The following table contains calculated values of transverse speeds of sound for 8 crystals of space group P1. The calculations were carried out in UPET 0.3.1 with PET-OMat-S. The mean atomic mass in the table is not a result of the calculations. It follows directly from the formula.

```
crystal,mean atomic mass (u),transverse speed of sound (km/s)
Al4Co2CuPt,60.55,3.0
AlGa5As4P2,61.44,3.0
Si3Ge2Sn2PbC4,60.18,2.5
Al2In4As5P,76.57,2.5
NbVZnCdO7,39.42,2.4
In12BiSb2As3P6,93.37,2.2
Li2AlGaTeSe3,59.39,2.1
Li2AlGaTe2Se2,65.47,1.9
```

In this table, transverse speed of sound and mean atomic mass are not related in any clear way.

Some of the crystals considered here exist only on paper, and calculations of this kind cannot show whether all of them can be made.